### Results for crystals that contain aluminium: density and formation energy

All values in the table were calculated with PET-OMat-S using UPET. They cover the density and formation energy of 9 crystals that contain aluminium. Synthesisability is outside the scope of these calculations, and some entries are hypothetical.

```
crystal,structure,density (g/cm³),formation energy (eV/atom)
Al2GaIn2P5,R3m,3.7,-0.3989
Al2PN,R-3m,3.4,-0.4838
AlGa2As3,Imm2,4.6,-0.3805
TiAlCoIr,Pmmm,9.9,-0.7305
Al4CoCu,P4/mmm,4.1,-0.2212
KBaAl2Au2,Cm,6.4,-0.3382
YHfNbAl,Pmm2,7.4,0.0072
Al3Ga3Co2Pt2,Pm,8.7,-0.5679
Al3Cu2Ir,Fmm2,7.9,-0.2782
```

Formation energy and density show no consistent trend with respect to each other here. TiAlCoIr has the highest density in the table (9.9 g/cm³), and Al2PN has the lowest density (3.4 g/cm³).